**Computed distance to the site's neighbours and change in volume per atom of point defects in crystals that contain molybdenum**

The table below lists distance to the site's neighbours and change in volume per atom for 11 point defects in crystals that contain molybdenum, all calculated with rev-vdW-DF2 in VASP 6.6.1.

```
crystal	crystal structure	defect	mean distance to neighbours (Å)	change in volume (%)
MoPI	P6_3mc	S-doped, cell of 24 atoms	2.419	-1.56
Mo4Se5S3	P3m1	6.67% P	2.435	-1.34
W2Mo2Te3Se5	P3m1	S-doped, cell of 36 atoms	2.436	-0.52
Ta3MoSe8	Cm	6.25% P	2.453	-0.57
NbMoTeSe3	P3m1	As-doped, cell of 24 atoms	2.561	-1.13
WMo3Te4Se4	Pm	12.5% As	2.573	-1.78
WMoSe3S	P3m1	Br-doped, cell of 24 atoms	2.645	0.75
Mo4Te7Se	P3m1	4.76% Sb	2.738	-1.10
NbMoTe4	P-6m2	6.25% Sb, +2.4% biaxial strain in the (0001) plane	2.776	-0.41
WMoTe2Se2	P3m1	Sb-doped, +2.25% biaxial strain in the (0001) plane, cell of 24 atoms	2.873	0.99
NbW2MoSe8	P-6m2	25% Bi	2.968	3.29
```

- The largest distance to the site's neighbours in the table belongs to NbW2MoSe8 with 25% Bi, at 2.968 Å, and the smallest to S-doped MoPI, at 2.419 Å.
- Sorting by distance to the site's neighbours mostly sorts by change in volume per atom as well: crystals with a larger distance to the site's neighbours generally show a larger change in volume per atom.
- Compare WMo3Te4Se4 with 12.5% As with S-doped W2Mo2Te3Se5: WMo3Te4Se4 with 12.5% As has the larger distance to the site's neighbours, 2.573 Å against 2.436 Å, and still its change in volume per atom is smaller, -1.78 % against -0.52 %.
- Averaged over the 3 crystals that contain niobium, the distance to the site's neighbours is 2.768 Å. The others average 2.571 Å.